## Calculated band gaps across crystals that contain antimony

Calculations with HSE06 in VASP supply the band gaps of the 9 crystals that contain antimony gathered in the following table. The structures used here had been relaxed beforehand with r2SCAN. As for the mean atomic mass, it follows from the formula and involves no calculation.

| crystal | structure | mean atomic mass (u) | band gap (eV) |
|---|---|---|---|
| Al3Sb2N | P3m1 | 56.41 | 0.00 |
| Al3GaSbAs3 | R3m | 62.15 | 1.03 |
| Al7Sb2As4P | R3m | 54.50 | 1.19 |
| CdSiSbAs | I2_12_12_1 | 84.29 | 0.81 |
| Cr2SbTe | P-6m2 | 88.34 | 0.00 |
| InSb | rock salt | 118.29 | 0.00 |
| IrSbS | P2_13 | 115.35 | 2.20 |
| AlGa3Sb2P2 | Cm | 67.70 | 0.87 |
| OsSb2 | Pnnm | 144.58 | 0.85 |

Here the band gap and the mean atomic mass appear to vary independently of each other.